# Calculated density and mean nearest-neighbour distance of crystals of space group I-4m2

The table lists the density and mean nearest-neighbour distance of 13 crystals of space group I-4m2, calculated with LDA in VASP. Mean atomic mass is derived from the formula, not from the calculations.

\begin{tabular}{lrrr}
\hline
crystal & density (g/cm³) & mean nearest-neighbour distance (Å) & mean atomic mass (u) \\
\hline
PdPtSi & 12.2 & 2.44 & 109.86 \\
ScGeSbTe4 & 6.2 & 2.90 & 107.11 \\
RbCd2AsSe & 4.8 & 2.71 & 92.84 \\
Sc2GeTe4 & 5.8 & 2.86 & 96.13 \\
LiAgAu2 & 13.6 & 2.77 & 127.19 \\
AlIn6As7 & 5.5 & 2.58 & 88.60 \\
ZrTiSe4 & 5.5 & 2.54 & 75.83 \\
ZrHfO4 & 6.7 & 2.04 & 55.62 \\
SiSn & 5.8 & 2.75 & 73.40 \\
Cd4SnSeS4 & 4.9 & 2.54 & 77.56 \\
ZrTiS4 & 3.6 & 2.41 & 44.56 \\
Ga5As3N2 & 5.8 & 2.18 & 60.14 \\
LuFeNiB2C & 8.9 & 1.82 & 53.86 \\
\hline
\end{tabular}

Most crystals with a higher mean atomic mass also show a larger mean nearest-neighbour distance. Compare PdPtSi and SiSn. The mean atomic mass is 109.86 u for PdPtSi and 73.40 u for SiSn, and the mean nearest-neighbour distance is 2.44 Å for PdPtSi and 2.75 Å for SiSn. The crystal with the higher mean atomic mass thus has the smaller mean nearest-neighbour distance, against the tendency. Of all entries, ScGeSbTe4 has the largest mean nearest-neighbour distance (2.90 Å). The smallest belongs to LuFeNiB2C (1.82 Å).